## Table of mean nearest-neighbour distance, density and band gap for crystals that contain magnesium

This table lists the mean nearest-neighbour distance, density and band gap of 9 crystals that contain magnesium, as calculated with PBEsol in the unnamed code. The mean atomic mass is not a calculated result but follows from the formula.

```
crystal             mean nearest-neighbour distance (Å)  mean atomic mass (u)  density (g/cm³)  band gap (eV)
Ba2MgInSi2 (Pmm2)                                 2.941                 78.33              4.4            0.0
MgHgO2 (R-3m)                                     2.006                 64.22              8.0            1.9
Mg2Ag (P6_3/mmc)                                  2.821                 52.16              4.3            0.0
MgTi2Se2S2 (C2/m)                                 2.493                 48.87              4.4            0.0
MgCrO2 (R-3m)                                     2.077                 27.07              5.0            0.0
Mg6CuO7 (R-3m)                                    2.103                 22.95              4.1            0.0
Mg2SiO4 (P-3m1)                                   1.774                 20.10              3.2            4.7
CaLiMg3B3N6 (R-3m)                                1.681                 16.89              2.7            2.2
LiMg (Cmme)                                       2.915                 15.62              1.3            0.0
```

Of all entries, MgHgO2 has the highest density, at 8.0 g/cm³, and LiMg the lowest, at 1.3 g/cm³. In most cases, the crystals whose mean atomic mass is higher also have a higher density.

Mg2Ag and MgCrO2 go against this tendency. The mean atomic mass of Mg2Ag is higher (52.16 u against 27.07 u), but its density is lower (4.3 g/cm³ against 5.0 g/cm³). Density is the mean atomic mass divided by the volume per atom. For Mg2Ag, a volume per atom of 20.05 Å³ against 9.03 Å³ for MgCrO2 more than offsets its heavier atoms, which is why Mg2Ag is the less dense crystal. Of the crystals in the table, 4 contain oxygen. Their mean density is 5.1 g/cm³, while the remaining ones average 3.4 g/cm³.